# Crystals of space group Fd-3m that contain oxygen compared by density and lattice parameter a

Using UPET at the PET-OMAD-S+D3(BJ) level, we computed the density and lattice parameter a of 6 crystals of space group Fd-3m that contain oxygen. The table collects these results. Mind that the mean atomic mass was not calculated in the same sense as the other columns: it is fixed by the chemical formula.

```
crystal   density (g/cm³)  a (Å)  mean atomic mass (u)
SiO2                  2.0   7.42                    20
GeO2                  2.8   7.93                    35
SnO2                  2.9   8.81                    50
Ge2Bi2O7              8.7  10.11                    61
La2Ti2O7              5.8  10.35                    44
La2Zr2O7              6.1  10.74                    52
```

No crystal in the table exceeds Ge2Bi2O7 in density (8.7 g/cm³), and none falls below SiO2 (2.0 g/cm³). Crystals with a higher density mostly have a higher mean atomic mass as well, although this is a tendency rather than a strict rule. Compare La2Ti2O7 with SnO2. Although La2Ti2O7 has the higher density of the two (5.8 g/cm³ against 2.9 g/cm³), its mean atomic mass of 44 u is lower than the 50 u of SnO2. SnO2 ends up less dense than La2Ti2O7 even with the heavier atoms. The volume per atom settles it: 28.5 Å³ for SnO2 against 12.6 Å³ for La2Ti2O7. Since density is just mean atomic mass divided by volume per atom, that difference in volume is the whole reason. A clean trend appears in SiO2 2.0 g/cm³, GeO2 2.8 g/cm³, SnO2 2.9 g/cm³: with each step down the group, the density rises.